The values in the following table are the formation energy, density and volume per atom of 11 crystals that contain selenium. I obtained them from r2SCAN+D3(BJ) calculations carried out in GPAW 26.7.0.

```json
[
  {"crystal": "ZrTaSe4 (P-3m1)", "formation energy (eV/atom)": -1.217, "density (g/cm³)": 6.9, "volume per atom (Å³)": 23.581},
  {"crystal": "PtSnSe3S (P3m1)", "formation energy (eV/atom)": -0.470, "density (g/cm³)": 7.0, "volume per atom (Å³)": 22.994},
  {"crystal": "Ga2In2TeSe3 (P3m1)", "formation energy (eV/atom)": -0.590, "density (g/cm³)": 5.4, "volume per atom (Å³)": 28.313},
  {"crystal": "Bi5SbTe5Se4 (P3m1)", "formation energy (eV/atom)": -0.301, "density (g/cm³)": 7.4, "volume per atom (Å³)": 31.711},
  {"crystal": "Zr2TeSe3 (P3m1)", "formation energy (eV/atom)": -1.297, "density (g/cm³)": 5.6, "volume per atom (Å³)": 26.817},
  {"crystal": "TiSe3 (P2_1/m)", "formation energy (eV/atom)": -0.967, "density (g/cm³)": 5.5, "volume per atom (Å³)": 21.487},
  {"crystal": "ZrSe2 (fluorite)", "formation energy (eV/atom)": -1.244, "density (g/cm³)": 5.9, "volume per atom (Å³)": 23.370},
  {"crystal": "TaNbW2Se7S (Pm)", "formation energy (eV/atom)": -0.821, "density (g/cm³)": 8.1, "volume per atom (Å³)": 20.948},
  {"crystal": "HfSeS (P-3m1)", "formation energy (eV/atom)": -1.728, "density (g/cm³)": 6.8, "volume per atom (Å³)": 23.622},
  {"crystal": "Hf2TeSe3 (P-3m1)", "formation energy (eV/atom)": -1.409, "density (g/cm³)": 7.6, "volume per atom (Å³)": 26.340},
  {"crystal": "ReMoSe4 (P2_1/m)", "formation energy (eV/atom)": -0.503, "density (g/cm³)": 8.0, "volume per atom (Å³)": 20.654}
]
```

- No crystal here exceeds the formation energy of Bi5SbTe5Se4, which is -0.301 eV/atom, and none falls below that of HfSeS, which is -1.728 eV/atom.
- Sorting the crystals by formation energy brings no clear order into their density.
- Averaged over the 3 crystals that contain zirconium, the formation energy comes to -1.253 eV/atom, against -0.849 eV/atom for the rest.